The following table gives the substitution energy and density of states near the Fermi level of 12 sulfur-doped crystals, as calculated with r2SCAN in the unnamed code.

```
crystal	crystal structure	defect	substitution energy (eV)	DOS within 0.4 eV of the Fermi level (states/eV per atom)
TaNbMo4P6	Cm	S-doped, cell of 24 atoms	0.28	0.438
WMoN2	P6_3/mmc	S-doped, cell of 32 atoms	2.23	0.417
Cu2GeSe3	Imm2	S-doped, cell of 30 atoms	-0.28	0.161
Hf3NbC4	R-3m	S-doped, cell of 32 atoms	-0.28	0.207
Ti2CN	Pmmn	S-doped, cell of 32 atoms	2.44	0.307
Th3B2C3	P2/m	S-doped, cell of 32 atoms	-0.83	0.288
TiN	I4/mmm	S-doped, +0.75% biaxial strain in the (001) plane, cell of 32 atoms	3.18	0.404
Ag4TeSe5	I4/m	S-doped, cell of 30 atoms	0.05	0.459
Ti2N	I4_1/amd	S-doped, cell of 30 atoms	2.57	0.486
Ti4TaAl2C3	R3m	S-doped, cell of 40 atoms	-0.07	0.349
Pd3P	Pnma	S-doped, cell of 32 atoms	1.26	0.367
AuSnSb	P2_13	S-doped, cell of 24 atoms	-0.24	0.355
```

The highest substitution energy in the table was found for S-doped TiN (3.18 eV), the lowest for S-doped Th3B2C3 (-0.83 eV). Crystals with a higher density of states near the Fermi level generally also had a higher substitution energy. An exception to this tendency was S-doped Ag4TeSe5: its density of states near the Fermi level was higher than that of S-doped Ti2CN (0.459 states/eV per atom against 0.307 states/eV per atom), yet its substitution energy was lower (0.05 eV against 2.44 eV). Another exception involved S-doped TaNbMo4P6 and S-doped TiN. Although S-doped TaNbMo4P6 had the higher density of states near the Fermi level, at 0.438 states/eV per atom against 0.404 states/eV per atom for S-doped TiN, its substitution energy of 0.28 eV was lower than the 3.18 eV found for S-doped TiN. A mean substitution energy of 2.60 eV was found for the 4 crystals that contain nitrogen, and one of -0.01 eV for the rest. The defects carried no charge, and their energies were referenced to the pure elements as the source and sink of atoms.